Here is a table of 10 crystals that contain copper with their net spin moment per atom, volume per atom and degree of spin polarisation near the Fermi level, all calculated with PBE in VASP 6.6.1.

| crystal | structure | net moment per atom (μB) | volume per atom (Å³) | degree of spin polarisation (%) |
|---|---|---|---|---|
| Li4MnCuO4 | P2/m | 0.400 | 9.8 | 100 |
| Co3Cu | Cmmm | 1.240 | 11.1 | 73 |
| Co3Ni3Cu2 | P4mm | 0.840 | 11.2 | 70 |
| TaCo2Cu | P4/mmm | 0.064 | 12.7 | 20 |
| MnZn2Cu | P4/mmm | 0.685 | 13.3 | 33 |
| MnCoCu3Pd3 | Pmm2 | 0.866 | 13.6 | 64 |
| Ti2CoCu | P4/mmm | 0.107 | 13.9 | 9 |
| MnCuPd2 | Pmmm | 1.105 | 14.3 | 15 |
| Cu2Ru3 | P-3m1 | 0.213 | 14.4 | 5 |
| RbAlCuN2 | P-4m2 | 0.138 | 17.3 | 29 |

At the top end of the volume per atom column sits RbAlCuN2 with 17.3 Å³. At the bottom end sits Li4MnCuO4 with 9.8 Å³. If you compare volumes per atom and degrees of spin polarisation near the Fermi level, the crystals with the larger volumes per atom mostly have the lower degrees of spin polarisation near the Fermi level. An example that does not fit is RbAlCuN2 against Ti2CoCu: 17.3 Å³ against 13.9 Å³ in volume per atom, but 29 % against 9 % in degree of spin polarisation near the Fermi level, so the degree of spin polarisation near the Fermi level of RbAlCuN2 is higher. Keep in mind that these results say nothing about whether each crystal can be made. Some of them exist only on paper.